# Crystals that contain calcium and their calculated density and mean nearest-neighbour distance

This table contains the density and mean nearest-neighbour distance of 19 crystals that contain calcium. All values were obtained from calculations with PBE in VASP 6.6.1.

```
crystal        structure  density (g/cm³)  mean nearest-neighbour distance (Å)
CaMgHN            I4_1md              2.4                                 2.22
CaSO3               Pnma              2.8                                 1.72
CaMgAl8Co2          Cmmm              3.1                                 2.52
CaMgCdS3           P-62m              3.3                                 2.59
Ca4ZnO5             I4/m              3.8                                 2.31
CaZnAsI              R3m              4.1                                 2.79
BaSrCaMgSi2O8       P3m1              4.3                                 1.85
Ca2VNiO6          P4/mmm              4.4                                 2.01
CaCdF4              Pmmn              4.5                                 2.38
BaCaTi2O6         P4/mmm              4.9                                 2.12
CaZnIN               R3m              5.1                                 2.53
SrCaTiSnO6           I-4              5.1                                 2.10
Ca4Bi2O           I4/mmm              5.2                                 2.73
SrCaZr2Nb4O16         C2              5.3                                 1.95
CaZn2Sb2           P-3m1              5.3                                 2.82
BaCaCu4O4          I-4m2              5.3                                 1.97
Ba2CaZr3O9          Amm2              5.4                                 2.20
CaLaFe2O6          Fm-3m              5.7                                 2.07
Ca2HfRuO6           C2/m              6.1                                 2.08
```

The highest density in the table belongs to Ca2HfRuO6, at 6.1 g/cm³, while the lowest is that of CaMgHN, at 2.4 g/cm³. Within this table, the mean nearest-neighbour distance and the density show no clear relation to each other. In mean nearest-neighbour distance, CaMgHN and Ba2CaZr3O9 are almost equal, at 2.22 Å and 2.20 Å. In density, by contrast, they differ distinctly, at 2.4 g/cm³ and 5.4 g/cm³. Volumes calculated with PBE tend to be slightly larger than measured values, so that the resulting densities are slightly underestimated.